Listed below are 9 crystals of space group P-1 with their band gaps, as obtained from HSE06@PBE calculations in GPAW. Lattice parameters and atomic positions come from an earlier relaxation with PBEsol. Mean atomic masses are taken from the formulas, not from the calculations. The calculations say nothing about whether all of these crystals can be prepared. Some are purely hypothetical.

```
crystal        mean atomic mass (u)  band gap (eV)
Ca2MgAs2H4O10                    22          5.956
Zn2PHO5                          27          5.380
Na4SnO4                          31          3.755
RbKAs2F12                        31          7.785
CsKAs2F12                        34          7.843
Ca2MgBi2H4O10                    36          3.024
SiGeSn2O8                        39          3.397
Ga3PN2                           45          1.278
La3SiI5                         120          0.777
```

Crystals with a higher mean atomic mass tend to have a smaller band gap. Against the trend, CsKAs2F12, although its mean atomic mass (34 u) is higher than that of Zn2PHO5 (27 u), has a band gap of 7.843 eV, which is larger than the 5.380 eV of Zn2PHO5. The 3 crystals that contain arsenic have a mean band gap of 7.195 eV, the remaining ones a mean of 2.935 eV.